**Mean nearest-neighbour distance, density and formation energy across crystals of space group I-4**

The table below lists mean nearest-neighbour distance, density and formation energy for 12 crystals of space group I-4, all calculated with PBEsol in the unnamed plane-wave code.

<table>
<tr><th>crystal</th><th>mean nearest-neighbour distance (Å)</th><th>density (g/cm³)</th><th>formation energy (eV/atom)</th></tr>
<tr><td>NaH2N</td><td>1.3854</td><td>1.3</td><td>-0.3938</td></tr>
<tr><td>GaPO4</td><td>1.5901</td><td>3.0</td><td>-2.1788</td></tr>
<tr><td>BeTeO4</td><td>1.6592</td><td>3.7</td><td>-1.3951</td></tr>
<tr><td>Zr2NbVO8</td><td>1.9401</td><td>5.9</td><td>-2.9744</td></tr>
<tr><td>MgZn4O5</td><td>1.9689</td><td>5.2</td><td>-1.7000</td></tr>
<tr><td>AlGaCu2S4</td><td>2.2732</td><td>4.0</td><td>-0.7328</td></tr>
<tr><td>TiZnCuAgS4</td><td>2.2989</td><td>4.4</td><td>-0.7220</td></tr>
<tr><td>Tl2CuAgS4</td><td>2.3721</td><td>6.3</td><td>-0.2092</td></tr>
<tr><td>Na2GaInS4</td><td>2.4237</td><td>3.1</td><td>-0.9218</td></tr>
<tr><td>GaAg2BTe4</td><td>2.4410</td><td>6.3</td><td>-0.0130</td></tr>
<tr><td>ZnCuAgSiTe4</td><td>2.5719</td><td>5.9</td><td>-0.1162</td></tr>
<tr><td>AlGaCuAgTe4</td><td>2.5879</td><td>5.7</td><td>-0.2424</td></tr>
</table>

- GaAg2BTe4 comes out with the highest formation energy, -0.0130 eV/atom. The lowest formation energy belongs to Zr2NbVO8, at -2.9744 eV/atom.
- Roughly speaking, mean nearest-neighbour distance follows formation energy: a higher formation energy mostly goes with a larger mean nearest-neighbour distance.
- Compare NaH2N with MgZn4O5: formation energy is -0.3938 eV/atom and -1.7000 eV/atom, mean nearest-neighbour distance is 1.3854 Å and 1.9689 Å. So NaH2N has the higher formation energy but the smaller mean nearest-neighbour distance.
- Splitting the table: the 4 crystals that contain oxygen average -2.0621 eV/atom in formation energy, the rest -0.4189 eV/atom.